Calculated energy above the bulk, mean nearest-neighbour distance, ionisation energy and net spin moment per atom of single layers

For 9 single layers we ran rVV10 calculations in the unnamed code. The table shows the resulting energy above the bulk, mean nearest-neighbour distance, ionisation energy and net spin moment per atom.

| crystal | energy above the bulk (J/m²) | mean nearest-neighbour distance (Å) | ionisation energy (eV) | net moment per atom (μB) |
|---|---|---|---|---|
| Nb3ReSe8 | 0.5 | 2.599 | 5.473 | 0.0 |
| CrSiTe3 | 0.4 | 2.557 | 5.109 | 0.6 |
| MnPS3 | 0.3 | 2.173 | 5.425 | 1.0 |
| CoC2S2N2 | 0.3 | 1.410 | 4.938 | 0.1 |
| NiBr2 | 0.3 | 2.572 | 6.153 | 0.7 |
| CoCl2 | 0.3 | 2.456 | 6.581 | 1.0 |
| MnNiBr2Cl2 | 0.3 | 2.518 | 5.941 | 1.2 |
| FeCl3 | 0.2 | 2.413 | 7.258 | 1.2 |
| MnCl3 | 0.2 | 2.280 | 6.758 | 1.0 |

On the whole, a higher ionisation energy goes with a lower energy above the bulk in this table. Expect some exceptions. Compare Nb3ReSe8 with CoC2S2N2: Nb3ReSe8 has a higher ionisation energy (5.473 eV versus 4.938 eV), and still its energy above the bulk of 0.5 J/m² is higher than the 0.3 J/m² of CoC2S2N2.